Crystals that contain cobalt: calculated density of states near the Fermi level, net spin moment per atom and degree of spin polarisation near the Fermi level

For 7 crystals that contain cobalt, the density of states near the Fermi level, net spin moment per atom and degree of spin polarisation near the Fermi level were calculated with PBE using FLEUR and are given below.

| crystal | DOS within 0.2 eV of the Fermi level (states/eV per atom) | net moment per atom (μB) | degree of spin polarisation (%) |
|---|---|---|---|
| CoNi6Pt (P4/mmm) | 1.48 | 0.761 | 72.77 |
| TiAl3Co2 (P-3m1) | 0.87 | 0.184 | 13.32 |
| Al5Co4Ni (P4/m) | 0.55 | 0.111 | 29.50 |
| Co4N (Pm-3m) | 1.32 | 1.260 | 81.45 |
| TiAlCo6 (P4/mmm) | 1.31 | 0.791 | 81.41 |
| Fe2Co3Ni3 (P4mm) | 0.79 | 1.506 | 60.32 |
| FeCo3 (P-3m1) | 1.10 | 1.822 | 62.48 |

Among these crystals, the density of states near the Fermi level is highest for CoNi6Pt, at 1.48 states/eV per atom, and lowest for Al5Co4Ni, at 0.55 states/eV per atom. Crystals with a higher density of states near the Fermi level mostly have a higher degree of spin polarisation near the Fermi level as well. CoNi6Pt does not follow this tendency: its density of states near the Fermi level is higher than that of Co4N (1.48 states/eV per atom compared with 1.32 states/eV per atom), yet its degree of spin polarisation near the Fermi level is lower (72.77 % compared with 81.45 %).